Computed c-axis lattice thermal conductivity at 300 K and estimated Vickers hardness of crystals that contain antimony

Listed are 14 crystals that contain antimony with their c-axis lattice thermal conductivity at 300 K and estimated Vickers hardness, all calculated with PET-OMAD-S as implemented in UPET 0.3.1.

| crystal | structure | c-axis lattice thermal conductivity at 300 K (W/(m K)) | estimated Vickers hardness (GPa) |
|---|---|---|---|
| In6SbAs4P | P3m1 | 5 | 2.9 |
| AlIn3Sb4 | P3m1 | 6 | 3.2 |
| InAlSb2 | P3m1 | 9 | 3.3 |
| Ga3In2Sb5 | R3m | 6 | 3.4 |
| AlGa2In2Sb5 | R3m | 7 | 3.5 |
| In2SbP | P-4m2 | 10 | 3.5 |
| AlGa4Sb5 | I-4m2 | 18 | 4.0 |
| AlGa2Sb3 | I-4m2 | 24 | 4.1 |
| Al2GaSb3 | P3m1 | 32 | 4.2 |
| Al2InSbAs2 | I-4m2 | 14 | 4.4 |
| Al2InSbP2 | I-4m2 | 16 | 4.7 |
| Al4SbAs3 | I-42m | 34 | 5.3 |
| GaB2Sb3 | P3m1 | 15 | 6.0 |
| InBSbP | P3m1 | 18 | 6.4 |

Al4SbAs3 has the highest c-axis lattice thermal conductivity at 300 K in the table (34 W/(m K)), and In6SbAs4P has the lowest c-axis lattice thermal conductivity at 300 K (5 W/(m K)). The estimated Vickers hardness tends to follow the c-axis lattice thermal conductivity at 300 K: a higher c-axis lattice thermal conductivity at 300 K usually comes with a higher estimated Vickers hardness. Compare AlGa2Sb3 with GaB2Sb3: the c-axis lattice thermal conductivity at 300 K is 24 W/(m K) against 15 W/(m K), while the estimated Vickers hardness is 4.1 GPa against 6.0 GPa, so the estimated Vickers hardness of AlGa2Sb3 is lower despite its higher c-axis lattice thermal conductivity at 300 K. AlGa4Sb5 is also an exception: its c-axis lattice thermal conductivity at 300 K of 18 W/(m K) is higher than the 14 W/(m K) of Al2InSbAs2, yet its estimated Vickers hardness of 4.0 GPa is lower than that of Al2InSbAs2 (4.4 GPa). The 9 crystals that contain indium have a mean c-axis lattice thermal conductivity at 300 K of 10 W/(m K), the others one of 25 W/(m K).